## Computed volume per atom and Debye temperature across crystals of space group Imm2 that contain phosphorus

This table covers 8 crystals of space group Imm2 that contain phosphorus. It shows volume per atom and Debye temperature. Each value is a PET-MAD-S 1.6 result from UPET.

| crystal | volume per atom (Å³) | elastic Debye temperature (K) |
|---|---|---|
| B3SbP2 | 13.50 | 734.79 |
| HfMoP2 | 16.00 | 448.65 |
| Al2GaP3 | 20.44 | 489.44 |
| Ga3AsP2 | 21.05 | 379.51 |
| Al3As2P | 22.10 | 423.29 |
| Al6InAs6P | 23.28 | 366.49 |
| GaIn4As3P2 | 26.19 | 267.91 |
| In3SbAsP | 29.50 | 233.34 |

Crystals with a higher Debye temperature mostly have a smaller volume per atom. The trend is not strict. Not every crystal fits. Al2GaP3 has a higher Debye temperature than HfMoP2 (489.44 K against 448.65 K), but a larger volume per atom (20.44 Å³ against 16.00 Å³). Split the table in two. The 5 crystals that contain arsenic average 24.42 Å³ in volume per atom, the others 16.65 Å³. At the top of the range is In3SbAsP, with the largest volume per atom: 29.50 Å³. At the bottom is B3SbP2, with 13.50 Å³.